### Calculated transverse speed of sound, maximum zone-centre phonon frequency without LO shift and elastic constant C33 of crystals of space group P3m1

Here we have 13 crystals of space group P3m1. For each one the table gives the transverse speed of sound, maximum zone-centre phonon frequency without LO shift and elastic constant C33. These are calculated values, from MACE-MPA-0 runs in MACE. A word of caution. These calculations do not show whether a crystal can be made. Some of the crystals here exist only on paper.

```
crystal	transverse speed of sound (km/s)	max. phonon at Γ, no LO shift (cm⁻¹)	C33 (GPa)
Ti3Al2Mo3C4	4.485	662.38	296
GaInN2	3.118	633.76	279
ZrTiMo2N4	4.454	593.06	639
Ta3Nb5N8	4.035	562.19	791
InBAsN	2.144	558.70	154
TiMoCN	4.100	529.02	551
ZnBeCdSe3	2.110	510.50	116
Co5Ni2Si2Ge2	2.763	374.40	281
Mg2Cd4Se3S3	1.900	299.31	76
Zn6TeSe3S2	2.237	296.09	112
Al2CuAg	2.150	285.18	161
HfRuN	1.974	283.43	293
CoCuRu	3.028	225.98	334
```

Start with the extremes. Ti3Al2Mo3C4 has the highest transverse speed of sound in the table, at 4.485 km/s. Mg2Cd4Se3S3 has the lowest, at 1.900 km/s. The transverse speed of sound and the elastic constant C33 tend to rise together in this table. A crystal with a higher transverse speed of sound will most often have a higher elastic constant C33. A few may break the pattern. The trend does not hold for every pair. Compare Zn6TeSe3S2 with HfRuN. The transverse speed of sound of Zn6TeSe3S2 is 2.237 km/s, that of HfRuN is 1.974 km/s. But the elastic constant C33 of Zn6TeSe3S2 is lower, at 112 GPa against 293 GPa. In this table, 3 crystals contain molybdenum. Their mean transverse speed of sound is 4.346 km/s. The remaining crystals average 2.546 km/s.